Using UPET with PET-OMat-S, we calculated the maximum zone-centre phonon frequency without LO shift, formation energy, elastic constant C12 and elastic constant C44 of 14 crystals of space group P-6m2. The table summarizes the values.

<table>
<tr><th>crystal</th><th>max. phonon at Γ, no LO shift (cm⁻¹)</th><th>formation energy (eV/atom)</th><th>C12 (GPa)</th><th>C44 (GPa)</th></tr>
<tr><td>Ge3Pb</td><td>246.38</td><td>0.17</td><td>29</td><td>17.9</td></tr>
<tr><td>La2ZnP2Te</td><td>422.97</td><td>−1.06</td><td>33</td><td>0.5</td></tr>
<tr><td>Al2AgPdSn2</td><td>264.07</td><td>−0.08</td><td>80</td><td>8.8</td></tr>
<tr><td>La2TaNbN4</td><td>656.53</td><td>−1.24</td><td>108</td><td>120.7</td></tr>
<tr><td>Co3NiCu3Hg</td><td>255.38</td><td>0.26</td><td>118</td><td>42.0</td></tr>
<tr><td>Co6NiIr</td><td>263.57</td><td>0.00</td><td>120</td><td>84.3</td></tr>
<tr><td>Co7Sn4</td><td>261.99</td><td>0.10</td><td>121</td><td>28.7</td></tr>
<tr><td>TiMoSi2</td><td>421.20</td><td>−0.37</td><td>123</td><td>145.7</td></tr>
<tr><td>HfTa2N3</td><td>462.70</td><td>−1.08</td><td>158</td><td>158.2</td></tr>
<tr><td>Nb5C2N3</td><td>656.51</td><td>−0.81</td><td>170</td><td>155.2</td></tr>
<tr><td>ZrTi6CrC4</td><td>658.18</td><td>−0.56</td><td>172</td><td>37.1</td></tr>
<tr><td>V5W2N7</td><td>638.25</td><td>−0.98</td><td>181</td><td>189.2</td></tr>
<tr><td>CrMo3N4</td><td>598.52</td><td>−0.49</td><td>197</td><td>187.6</td></tr>
<tr><td>Pt4SiGe</td><td>328.89</td><td>−0.35</td><td>305</td><td>49.0</td></tr>
</table>

In most cases, a higher elastic constant C12 goes together with a higher elastic constant C44. Compare Pt4SiGe and HfTa2N3: the elastic constant C12 is higher for Pt4SiGe (305 GPa as opposed to 158 GPa), yet the elastic constant C44 of Pt4SiGe is lower, at 49.0 GPa against 158.2 GPa. Of the crystals in the table, Pt4SiGe has the highest elastic constant C12, at 305 GPa, and Ge3Pb has the lowest, at 29 GPa.